For 7 point defects in crystals that contain tantalum, I calculated maximum shift of a host atom and defect formation energy with MACE-MPA-0 in MACE, and the table collects them.

\begin{tabular}{lrrrr}
\hline
crystal & crystal structure & defect & max. shift of a host atom (Å) & defect formation energy (eV) \\
\hline
Ta2W2CN & P2/m & Ta interstitial, cell of 25 atoms & 1.8 & 7.039 \\
ScTaPb2O6 & Amm2 & O interstitial, cell of 31 atoms & 0.8 & 0.695 \\
YTaO4 & I-4m2 & O vacancy (next to 1 Ta and 2 Y), cell of 29 atoms & 0.2 & 6.277 \\
HfTa3C4 & R-3m & H interstitial, +3\% biaxial strain in the (111) plane, cell of 33 atoms & 0.1 & 1.141 \\
TaWSi4 & C2/m & Si-on-W antisite, cell of 36 atoms & 0.1 & 3.671 \\
Ta2NbWC4 & P3m1 & Nb-on-Ta antisite (site 1 of 2), cell of 32 atoms & 0.0 & 0.237 \\
TaWCN & Pmm2 & N-on-C antisite, cell of 32 atoms & 0.0 & -0.639 \\
\hline
\end{tabular}

- By and large, the defect formation energy is higher for crystals whose maximum shift of a host atom is larger.
- Compare the O interstitial in ScTaPb2O6 with the Si-on-W antisite in TaWSi4: the O interstitial in ScTaPb2O6 has the larger maximum shift of a host atom, 0.8 Å against 0.1 Å, while its defect formation energy of 0.695 eV is lower than the 3.671 eV of the Si-on-W antisite in TaWSi4.
- Of all entries, the Ta interstitial in Ta2W2CN shows the highest defect formation energy, 7.039 eV, and the N-on-C antisite in TaWCN the lowest, -0.639 eV.

Defect energies are for the neutral state, taking the pure elements as the source and sink of atoms.